# Crystals of four elements: calculated elastic constant C33 and minimum optical phonon frequency

For 9 crystals of four elements I computed elastic constant C33 and minimum optical phonon frequency at the r2SCAN+D3(BJ) level in the unnamed code. The table gives the values.

```
crystal	C33 (GPa)	min. optical phonon at Γ (cm⁻¹)
Mg2HfSiO6 (R3)	247.51	188.03
YSc2InN4 (I4/mmm)	354.14	137.85
YScInN3 (P3m1)	364.78	109.50
Al3Ga2InP6 (P31m)	185.35	87.81
InSbTeSe2 (R3m)	37.75	42.16
LuInCu2O4 (P-3m1)	342.88	31.06
YBiS2O (P4/nmm)	92.99	30.28
LuBiS2O (P4/nmm)	94.52	24.74
YSc2AlN4 (I4/mmm)	457.23	-246.37
```

The elastic constant C33 and the minimum optical phonon frequency do not appear to be related in any clear way here.

Where the phonon table shows a negative frequency, the mode is in fact imaginary. This tells me the structure cannot remain stable in this form.